Exercise: density, volume per atom and formation energy for a set of crystals of four elements

Consider the following 10 crystals of four elements. Their density, volume per atom and formation energy were calculated using VASP 6.6.1 at the r2SCAN level, and the results are given in the table. The mean atomic mass is simply worked out from the formula, and so stands apart from the calculated values.

| crystal | structure | density (g/cm³) | mean atomic mass (u) | volume per atom (Å³) | formation energy (eV/atom) |
|---|---|---|---|---|---|
| YTaCu8Ag2 | R3m | 9.815 | 82.83 | 14.01 | -0.06 |
| HfSnPb2O6 | P4/mmm | 9.730 | 80.76 | 13.78 | -2.21 |
| GeSnSb4Te8 | P2/m | 6.557 | 121.37 | 30.74 | 0.00 |
| YSc2In2N5 | Imm2 | 6.294 | 47.85 | 12.62 | -1.22 |
| Sr2ZrNbO6 | I4/m | 5.582 | 45.54 | 13.54 | -3.36 |
| Ti2VCN2 | I4mm | 5.487 | 31.12 | 9.42 | -1.43 |
| Sc2AlBiO6 | P-6m2 | 5.411 | 42.19 | 12.95 | -2.79 |
| Ga5InSbAs5 | P3m1 | 5.369 | 79.98 | 24.74 | -0.36 |
| YSc4GaN6 | Cm | 4.953 | 35.21 | 11.80 | -1.76 |
| WSi2GeO8 | P3 | 3.406 | 36.72 | 17.90 | -2.14 |

The mean atomic mass and the density broadly rise together: the crystals with a higher mean atomic mass are, for the most part, those with a higher density. Compare Ga5InSbAs5 with Sr2ZrNbO6: Ga5InSbAs5 has the higher mean atomic mass, 79.98 u as against 45.54 u, and yet its density (5.369 g/cm³) is lower than that of Sr2ZrNbO6 (5.582 g/cm³). Heavier atoms alone do not make Ga5InSbAs5 denser than Sr2ZrNbO6. Its atoms occupy 24.74 Å³ each, compared with 13.54 Å³ in Sr2ZrNbO6, and since density is mean atomic mass over volume per atom, this larger volume is the whole reason for its lower density. Likewise, WSi2GeO8 has a higher mean atomic mass than Ti2VCN2 (36.72 u and 31.12 u respectively), while its density is lower (3.406 g/cm³ and 5.487 g/cm³). Density is the mean atomic mass divided by the volume per atom. The volume per atom is 17.90 Å³ for WSi2GeO8 and 9.42 Å³ for Ti2VCN2, and this more than offsets the heavier atoms of WSi2GeO8, which is why it is the less dense. The density is highest for YTaCu8Ag2 (9.815 g/cm³) and lowest for WSi2GeO8 (3.406 g/cm³).